## Computed mean nearest-neighbour distance and surface energy of selected films with (010) faces that contain nitrogen

For 11 films with (010) faces that contain nitrogen, the mean nearest-neighbour distance and surface energy given here were calculated with MACE-MPA-0, using MACE.

| crystal | crystal structure | film | mean nearest-neighbour distance (Å) | surface energy (J/m²) |
|---|---|---|---|---|
| Zr2HfN3(010) | Pmmn | 9.2 Å | 2.21 | 1.383 |
| Hf2TiCN2(010) | Imm2 | 11.3 Å | 2.18 | 1.563 |
| Zr2HfTiN2(010) | Amm2 | 15.2 Å | 2.17 | 1.947 |
| Zr2VN3(010) | Immm | 4.5 Å | 2.15 | 1.356 |
| YScN2(010) | C2/m | 6.7 Å | 2.13 | 1.955 |
| HfTi2CN2(010) | Immm | 8.9 Å | 2.13 | 1.575 |
| ZrTiCrN3(010) | Imm2 | 6.6 Å | 2.10 | 1.317 |
| Ti2NbCN2(010) | Imm2 | 6.4 Å | 2.09 | 1.543 |
| Nb2Cr2CN(010) | P2_1/m | 4.6 Å | 1.98 | 2.720 |
| HfGeN2O(010) | Cc | 12.3 Å | 1.84 | 1.251 |
| Si2GeN4(010) | P2_1/m | 7.4 Å | 1.71 | 2.291 |

The surface energy does not appear to follow the mean nearest-neighbour distance in any systematic way for the crystals listed here. The surface energy ranges from 1.251 J/m² for HfGeN2O(010) to 2.720 J/m² for Nb2Cr2CN(010).